**Minimum direct gaps of crystals of space group Cm**

For 10 crystals of space group Cm, the minimum direct gaps were calculated with PBE+D3(BJ), using SIESTA, and the results are collected in the following table. The calculations use structures that had previously been relaxed with PBE. Of the quantities listed, only the mean atomic mass is obtained from the formula rather than from the calculations.

| crystal | mean atomic mass (u) | minimum direct gap (eV) |
|---|---|---|
| Ca4LiGaAs4 | 54 | 0.26 |
| Sb4Te5Se | 120 | 0.31 |
| Ga3AlAs4 | 67 | 0.54 |
| Ga2InN3 | 49 | 0.62 |
| Al3BP4 | 27 | 0.85 |
| Al4SbAsP2 | 46 | 0.93 |
| GaInS3 | 56 | 1.09 |
| Al2GaN3 | 28 | 3.28 |
| Na4SiGeO6 | 24 | 3.51 |
| SiGeN2O | 29 | 3.79 |

SiGeN2O shows the largest minimum direct gap in the table (3.79 eV), while the smallest belongs to Ca4LiGaAs4 (0.26 eV). A tendency can be seen in the table: a larger minimum direct gap mostly comes with a lower mean atomic mass. Compare Ga3AlAs4 with Ca4LiGaAs4. The minimum direct gap is larger for Ga3AlAs4 (0.54 eV, against 0.26 eV), while the mean atomic mass of Ga3AlAs4 is higher (67 u, against 54 u). For the 3 crystals that contain nitrogen, the minimum direct gap averages 2.56 eV, against 1.07 eV for the other crystals.